**The electron affinity, band gap and surface energy of films that contain indium**

In the following table you will find 8 films that contain indium together with their electron affinity, band gap and surface energy. All of these numbers were calculated with LDA in GPAW.

| crystal | crystal structure | film | electron affinity (eV) | band gap (eV) | surface energy (J/m²) |
|---|---|---|---|---|---|
| InAs(110) | zinc blende | 10.7 Å | 4.445 | 0.59 | 0.65 |
| InAgAsI(11-20) | R3m | 4.3 Å | 3.760 | 1.73 | 0.36 |
| In2S3(11-20) | R-3 | 9.7 Å | 5.569 | 1.13 | 0.49 |
| InBAs2(11-20) | R3m | 3.8 Å | 4.376 | 1.11 | 0.33 |
| InTlSe2(101) | I4/mcm | 5.1 Å | 3.903 | 1.58 | 0.31 |
| InCuO2(11-20) | P6_3/mmc | 8.2 Å | 4.546 | 0.32 | 1.10 |
| AlIn2SbAs2(100) | Imm2 | 8.5 Å | 4.190 | 0.85 | 0.63 |
| InAlN2(110) | I-42d | 8.2 Å | 4.534 | 0.97 | 2.12 |

The surface energy ranges from 0.31 J/m² for InTlSe2(101) to 2.12 J/m² for InAlN2(110). Crystals with a larger band gap mostly have a lower surface energy. Compare InAlN2(110) with InAs(110). Although InAlN2(110) has the larger band gap, 0.97 eV against 0.59 eV, its surface energy of 2.12 J/m² is higher than that of InAs(110), 0.65 J/m².